Results: densities of states near the Fermi level of crystals that contain titanium

The values of densities of states near the Fermi level shown here for 11 crystals that contain titanium come from LDA calculations carried out in Quantum ESPRESSO 7.5. The column for mean atomic mass is derived from the formula alone and is not a calculated result.

| crystal | structure | mean atomic mass (u) | DOS within 0.2 eV of the Fermi level (states/eV per atom) |
|---|---|---|---|
| TiCu | CsCl type | 55.7 | 1.54 |
| Ti3In | Pm-3n | 64.6 | 1.26 |
| Ti3AlCu2 | P4/mmm | 49.6 | 0.97 |
| Ti2N | P-31m | 36.6 | 0.82 |
| TiVO3 | R3c | 29.4 | 0.55 |
| HfTi2N2O | I4mm | 53.0 | 0.46 |
| TiNb2SiC4 | P3m1 | 38.7 | 0.45 |
| TiWN | P31m | 81.9 | 0.41 |
| ZrTi2N3 | I4/mmm | 38.2 | 0.37 |
| TiWO4 | I-4m2 | 49.3 | 0.29 |
| HfTiSi2 | P2_1/m | 70.6 | 0.27 |

Set against each other, the density of states near the Fermi level and the mean atomic mass of these crystals show no clear connection. In this set, HfTiSi2 has the lowest density of states near the Fermi level, at 0.27 states/eV per atom, and TiCu the highest density of states near the Fermi level, at 1.54 states/eV per atom.